## Point defects in crystals that contain nitrogen and their outward shift of the neighbours and defect formation energy

This table covers 16 point defects in crystals that contain nitrogen. It shows the outward shift of the neighbours and defect formation energy of each. The values were computed with PBEsol, using VASP 6.6.1.

| crystal | crystal structure | defect | mean outward shift of neighbours (Å) | defect formation energy (eV) |
|---|---|---|---|---|
| Ga2InN3 | P6_3mc | Ga vacancy (site 1 of 2), cell of 35 atoms | 0.3 | 7.4 |
| Al2GaInN4 | P-42m | In-on-Al antisite, cell of 32 atoms | 0.2 | 3.1 |
| YSc3InN5 | Cm | Sc vacancy (site 2 of 3), cell of 29 atoms | 0.2 | 9.4 |
| BN | Cmc2_1 | B vacancy, +1% biaxial strain in the (11-20) plane, cell of 31 atoms | 0.1 | 5.4 |
| AlGaInN3 | P3m1 | Ga vacancy, cell of 23 atoms | 0.1 | 5.2 |
| YSc5N6 | P-3m1 | N vacancy (site 3 of 3), cell of 35 atoms | 0.1 | 3.2 |
| Hf2CN | P4/mmm | Hf vacancy (next to 2 C and 4 N), cell of 31 atoms | 0.1 | 4.9 |
| ZrHf4N5 | C2/m | Hf vacancy (site 1 of 2), cell of 29 atoms | 0.1 | 2.5 |
| HfTaNbN3 | P2_1/m | Ta vacancy, cell of 23 atoms | 0.1 | 0.6 |
| Ti4CN3 | R-3m | C-on-N antisite (site 2 of 2), cell of 32 atoms | 0.0 | 1.8 |
| WMo3N4 | P-6m2 | N vacancy (next to 3 Mo and 3 W), cell of 31 atoms | 0.0 | 1.9 |
| WMoN2 | P-6m2 | W-on-Mo antisite, cell of 32 atoms | 0.0 | 0.5 |
| ZrMoN2 | P-6m2 | Mo-on-Zr antisite, cell of 36 atoms | 0.0 | 2.0 |
| HfMoN2 | P-6 | Mo-on-Hf antisite (6-fold site), cell of 36 atoms | -0.1 | 3.5 |
| GaInN2 | P3m1 | N vacancy (next to 1 Ga and 3 In), cell of 31 atoms | -0.1 | 1.6 |
| GaIn3N4 | P-43m | Ga-on-In antisite, cell of 32 atoms | -0.2 | -1.0 |

The defect formation energy mostly grows with the outward shift of the neighbours. A few crystals may break this pattern. An exception: the Ta vacancy in HfTaNbN3 has an outward shift of the neighbours of 0.1 Å, above the -0.1 Å of the Mo-on-Hf antisite in HfMoN2. Its defect formation energy, 0.6 eV, is lower than the 3.5 eV of the Mo-on-Hf antisite in HfMoN2. The Sc vacancy in YSc3InN5 has the highest defect formation energy in the table, at 9.4 eV. The Ga-on-In antisite in GaIn3N4 has the lowest, at -1.0 eV. We treat neutral defects only. Atoms are exchanged with the pure elements in the energies given.